## Surface energy and mean nearest-neighbour distance of films with (001) faces, calculated values

Here are the surface energy and mean nearest-neighbour distance of 11 films with (001) faces. None of these values is taken from experiment: each comes from my own MACE-MPA-0 calculation in MACE.

```
crystal       crystal structure    film  surface energy (J/m²)  mean nearest-neighbour distance (Å)
Sn(001)                    Cmce   9.7 Å                    0.3                                 3.12
Nb5Sb4(001)                I4/m   3.6 Å                    1.4                                 2.75
WMo(001)                   Imma   4.4 Å                    2.8                                 2.63
Al3Ru2(001)              I4/mmm  14.2 Å                    1.4                                 2.54
W3Si5Ge(001)                 C2  13.3 Å                    1.8                                 2.54
FeAgAs(001)              P4/nmm  18.3 Å                    0.6                                 2.47
NiPdGe(001)              P4/nmm  12.6 Å                    1.2                                 2.46
LuNi4P2(001)           P4_2/mnm   7.1 Å                    1.8                                 2.31
HfTiO4(001)                P2/c   5.1 Å                    1.0                                 1.94
MgGeO3(001)                C2/c  10.3 Å                    1.2                                 1.81
GeO2(001)              P4_12_12   7.3 Å                    1.3                                 1.73
```

Among these crystals, the mean nearest-neighbour distance of Sn(001) is largest, at 3.12 Å, while that of GeO2(001) is smallest, at 1.73 Å. The surface energy and the mean nearest-neighbour distance do not appear to be related in any clear way here.